We calculate the lattice parameter a and band gap of 7 crystals of space group P3_221 with PBE+D3(BJ) in CP2K 2026.2, and the following table reports the results. The column of mean atomic masses follows from the formulas and owes nothing to the calculations.

```
crystal   a (Å)  mean atomic mass (u)  band gap (eV)
Te       4.3770                 127.6           0.00
GeTe2    6.3716                 109.3           0.00
Se       4.0524                  79.0           0.44
GeSe2    6.0644                  76.9           0.84
GeS2     5.7858                  45.6           1.66
AlAsO4   4.9686                  27.7           3.84
AlPO4    4.8920                  20.3           5.82
```

In the series GeS2 1.66 eV, GeSe2 0.84 eV, GeTe2 0.00 eV, one element descends its group and the band gap declines with every substitution. The table shows a general tendency for the band gap to drop as the mean atomic mass grows.